Volume per atom, basal-plane Drude plasma energy and formation energy: values for crystals of two elements

For each of 12 crystals of two elements, the table records the volume per atom, basal-plane Drude plasma energy and formation energy as calculated with PBEsol in the unnamed code.

| crystal | volume per atom (Å³) | basal-plane Drude plasma energy (eV) | formation energy (eV/atom) |
|---|---|---|---|
| NiCu (R-3m) | 10.8 | 5.797 | 0.011 |
| Ti2W3 (I4/mmm) | 15.8 | 5.754 | -0.007 |
| AgPt (WC type) | 15.7 | 7.602 | -0.029 |
| TiIn2 (I4/mmm) | 20.6 | 3.552 | -0.029 |
| AlCu2 (P4/nmm) | 13.2 | 9.704 | -0.061 |
| NaIn2 (P6_3/mmc) | 25.8 | 4.272 | -0.128 |
| TiCu (P4/nmm) | 13.8 | 4.673 | -0.152 |
| TaAl5 (R32) | 16.0 | 3.694 | -0.191 |
| OsB2 (P6_3/mmc) | 8.9 | 3.267 | -0.232 |
| LaGa2 (P6/mmm) | 23.1 | 4.143 | -0.722 |
| TiAs (NiAs type) | 17.1 | 3.004 | -0.967 |
| LaI (NiAs type) | 31.3 | 3.326 | -1.327 |

At one end of the range stands AlCu2, with a basal-plane Drude plasma energy of 9.704 eV. At the other stands TiAs, with 3.004 eV. There is a general tendency for the basal-plane Drude plasma energy to be higher in crystals with a higher formation energy. The tendency does not hold for TiIn2 and TiCu. With a formation energy of -0.029 eV/atom, TiIn2 exceeds TiCu (-0.152 eV/atom), while its basal-plane Drude plasma energy of 3.552 eV is lower than the 4.673 eV of TiCu. Splitting the table gives a mean basal-plane Drude plasma energy of 6.725 eV for the 3 crystals that contain copper and of 4.290 eV for all others.